**Band gaps of crystals that contain selenium**

Below you'll find band gaps of 7 crystals that contain selenium, as calculated with PBEsol in GPAW 26.7.0. The crystal structures had been relaxed with PBE before these calculations. The column for mean atomic mass doesn't depend on the calculations at all, only on the formula.

\begin{tabular}{lrr}
\hline
crystal & mean atomic mass (u) & band gap (eV) \\
\hline
Hg8Te3Se2S3 (Pm) & 140.1 & 0.00 \\
GaTlSe2 (I222) & 108.0 & 0.24 \\
Zr2HfTiSe8 (I-42m) & 86.7 & 0.25 \\
GeSn2Te2Se (P3m1) & 107.4 & 0.40 \\
Pb3SeS2 (Imm2) & 127.4 & 0.40 \\
CdSe (wurtzite) & 95.7 & 0.41 \\
NaLi2HfCuSe4 (P-42m) & 66.1 & 2.17 \\
\hline
\end{tabular}

The largest band gap in the table belongs to NaLi2HfCuSe4 at 2.17 eV, and the smallest to Hg8Te3Se2S3 at 0.00 eV. In general, a higher mean atomic mass goes with a smaller band gap in this table. An exception shows up with GeSn2Te2Se, whose mean atomic mass of 107.4 u is higher than that of Zr2HfTiSe8 (86.7 u). Its band gap, 0.40 eV, is nonetheless larger than the 0.25 eV of Zr2HfTiSe8.

Keep in mind that PBEsol tends to give band gaps smaller than the measured values.